Calculated electron affinity and band gap of films with (11-20) faces

The table lists the electron affinity and band gap of 13 films with (11-20) faces, all calculated with PBE in VASP. All calculations start from structures that had been relaxed with PBEsol.

```
crystal              crystal structure                    film  electron affinity (eV)  band gap (eV)
Sc2Al5Ga3N10(11-20)                  –  8 Å, Sc at the surface                    2.05           2.28
ScZnAlO4(11-20)                    R3m                   6.5 Å                    2.74           2.62
LiNbO3(11-20)                      R3c                   5.1 Å                    2.76           3.55
Na3LiS4(11-20)                   P-6m2                  10.8 Å                    3.03           1.17
CdPbSeS(11-20)                     R3m                   8.2 Å                    3.55           1.29
GaInSb2(11-20)                    P3m1                   4.5 Å                    3.74           1.28
Al2BAs3(11-20)                    P3m1                   3.8 Å                    3.92           1.52
Ge2SnS3(11-20)                    P3m1                   5.8 Å                    3.93           0.49
Cd3TeSeS(11-20)                   P3m1                   6.5 Å                    3.94           1.57
GaAlAs2(11-20)                     R3m                   8.0 Å                    4.12           1.04
CdGeAsP(11-20)                     R3m                   8.1 Å                    4.58           0.22
InGaZnO4(11-20)                    R3m                   8.3 Å                    4.61           1.43
InN(11-20)                    wurtzite                  10.6 Å                    4.93           0.37
```

LiNbO3(11-20) has the largest band gap in the table, 3.55 eV, and CdGeAsP(11-20) has the smallest, at 0.22 eV. In general, the electron affinity is smaller where the band gap is larger, though not in every case. Cd3TeSeS(11-20) and Na3LiS4(11-20) go against the tendency. With 1.57 eV against 1.17 eV, the band gap of Cd3TeSeS(11-20) is larger, while its electron affinity, 3.94 eV, is larger than that of Na3LiS4(11-20), 3.03 eV.